### Calculated heat capacity at 300 K, lattice parameter a and static permittivity of crystals with the antifluorite structure

Here I collect 11 crystals with the antifluorite structure together with their heat capacity at 300 K, lattice parameter a and static permittivity. All values come from my own PBEsol calculations in Quantum ESPRESSO.

| crystal | isobaric heat capacity at 300 K (J/(K·mol of atoms)) | a (Å) | static relative permittivity |
|---|---|---|---|
| K2Te | 25.3 | 8.064 | 6 |
| Rb2Te | 25.5 | 8.431 | 6 |
| K2Se | 25.1 | 7.585 | 6 |
| Rb2S | 25.3 | 7.644 | 6 |
| Na2Se | 24.7 | 6.781 | 7 |
| Na2O | 23.1 | 5.515 | 7 |
| Li2O | 17.9 | 4.582 | 7 |
| Na2Te | 25.0 | 7.254 | 8 |
| Li2Se | 22.3 | 5.947 | 8 |
| Li2Te | 23.0 | 6.448 | 8 |
| Be2C | 12.7 | 4.310 | 14 |

Of the crystals in the table, Rb2Te has the highest heat capacity at 300 K (25.5 J/(K·mol of atoms)) and Be2C the lowest (12.7 J/(K·mol of atoms)). Where the lattice parameter a is larger, the heat capacity at 300 K is mostly higher as well. Compare Li2Se and Na2O. The lattice parameter a is 5.947 Å for Li2Se and 5.515 Å for Na2O, the heat capacity at 300 K 22.3 J/(K·mol of atoms) and 23.1 J/(K·mol of atoms). Here the crystal with the larger lattice parameter a has the lower heat capacity at 300 K, contrary to the trend. Consider Li2Te 23.0 J/(K·mol of atoms), Na2Te 25.0 J/(K·mol of atoms), K2Te 25.3 J/(K·mol of atoms), Rb2Te 25.5 J/(K·mol of atoms). Each step replaces an element by the next one down the same group, and each step raises the heat capacity at 300 K.